## Calculated distance to the site's neighbours and change in volume per atom across point defects in crystals that contain lanthanum

Using PET-OMAD-S in UPET, we calculated the distance to the site's neighbours and change in volume per atom of 11 point defects in crystals that contain lanthanum, and the results are listed below.

| crystal | crystal structure | defect | mean distance to neighbours (Å) | change in volume (%) |
|---|---|---|---|---|
| LaCuO3 | R-3c | Zn-doped, cell of 40 atoms | 2.07 | 0.928 |
| LaCuSi | P6_3/mmc | Ge-doped, cell of 24 atoms | 2.46 | 0.452 |
| LaSi | Cmcm | 25% Zr | 3.30 | −6.439 |
| LaPt5 | P6/mmm | 6.67% Cu | 2.63 | −1.093 |
| La3Si2 | P4/mbm | Sr-doped, cell of 30 atoms | 3.24 | 0.451 |
| KLaIrO4 | I4mm | 5% N | 2.00 | 0.142 |
| LaTiO3 | Pnma | 4.17% F | 2.17 | 0.604 |
| La2Mg17 | P6_3/mmc | Cd-doped, cell of 38 atoms | 3.20 | −0.580 |
| La3Pd4 | R-3 | Ba-doped, cell of 28 atoms | 3.26 | 1.061 |
| LaRhSi3 | I4mm | 16.7% Ga | 2.64 | 1.945 |
| LiLaSnP2 | Pmmm | 16.7% Hf | 2.89 | 0.692 |

For change in volume per atom, the extremes are LaRhSi3 with 16.7% Ga (1.945 %), with the largest value, and LaSi with 25% Zr (−6.439 %), with the smallest value. In this table, change in volume per atom and distance to the site's neighbours show no clear relation to each other. Despite nearly matching change in volume per atom (0.452 % for Ge-doped LaCuSi, 0.451 % for Sr-doped La3Si2), the two differ clearly in distance to the site's neighbours, with 2.46 Å and 3.24 Å.